For 10 crystals that contain phosphorus, the table gives the Poisson's ratio, minimum direct gap and shear modulus. These are calculated values, obtained with r2SCAN in GPAW.

```
crystal       structure  Poisson's ratio  minimum direct gap (eV)  shear modulus (GPa)
BP          zinc blende           0.1189                    3.595                173.4
PtP2               Pa-3           0.2203                    1.705                132.2
ZrCoP      half-Heusler           0.2810                    2.252                 91.7
GaP                R-3m           0.2244                    1.573                 55.5
Ga3SbP2            P3m1           0.2416                    0.194                 46.1
AlGaInP3           P3m1           0.2661                    1.517                 45.2
Al3SbP2            P3m1           0.2576                    1.239                 43.4
GaIn2AsP2          Imm2           0.2716                    0.969                 38.2
InP         zinc blende           0.2855                    1.030                 34.6
In4AsP3              Pm           0.2877                    0.809                 32.8
```

Looking down the table, you will see that a lower Poisson's ratio mostly comes with a higher shear modulus, although not in every case. The trend does not hold for ZrCoP compared with Al3SbP2. Although ZrCoP has the higher shear modulus, 91.7 GPa against 43.4 GPa, its Poisson's ratio of 0.2810 is higher than the 0.2576 of Al3SbP2. The shear modulus spans a range from 32.8 GPa for In4AsP3 up to 173.4 GPa for BP, which mark the lowest and highest values in the set. Among these crystals, 4 contain indium. Their mean shear modulus is 37.7 GPa, while the rest have a mean shear modulus of 90.4 GPa.